## Films with (010) faces and their electron affinity and minimum direct gap

We calculated electron affinity and minimum direct gap for 20 films with (010) faces with r2SCAN, using GPAW 26.7.0, and put the results in the table below.

```
crystal,crystal structure,film,electron affinity (eV),minimum direct gap (eV)
In3Sb2As(010),Imm2,20.3 Å,4.4,0.40
CdSb(010),Pbca,12.4 Å,3.9,0.89
MgCd2S3(010),Imm2,12.2 Å,4.1,2.47
AlGa2As3(010),Imm2,6.0 Å,4.9,1.01
BaAg2SnS4(010),I222,10.7 Å,4.0,1.59
AlGaInAs3(010),Imm2,4.1 Å,3.7,1.72
ZrGeO4(010),P2_1/c,9.3 Å,4.4,3.49
Pb4Te2SeS(010),C2/m,8.8 Å,3.5,1.41
Zn3SeS2(010),Imm2,5.8 Å,3.4,2.58
Ga3In2As5(010),Cm,8.2 Å,3.8,1.42
CsCN(010),Amm2,11.5 Å,1.1,5.29
HfO2(010),P2_1/c,5.2 Å,1.6,2.41
HfSnO4(010),P2_1/c,9.6 Å,5.1,3.08
Al2PN(010),Cm,5.2 Å,3.6,2.36
Ta2O5(010),Pmmn,19.5 Å,4.4,2.40
In3SbAsP(010),Cm,6.6 Å,4.4,1.08
PbF2(010),Pnma,7.7 Å,1.9,4.95
MgCd2Te2Se(010),Cm,11.2 Å,3.7,2.13
Si3Sn(010),Fmm2,"19.3 Å, H-capped",3.8,0.71
PbCl2(010),Pnma,6.7 Å,4.4,3.20
```

Between electron affinity and minimum direct gap there's no clear relation in this table. The largest electron affinity in the table belongs to HfSnO4(010), at 5.1 eV, and the smallest to CsCN(010), at 1.1 eV.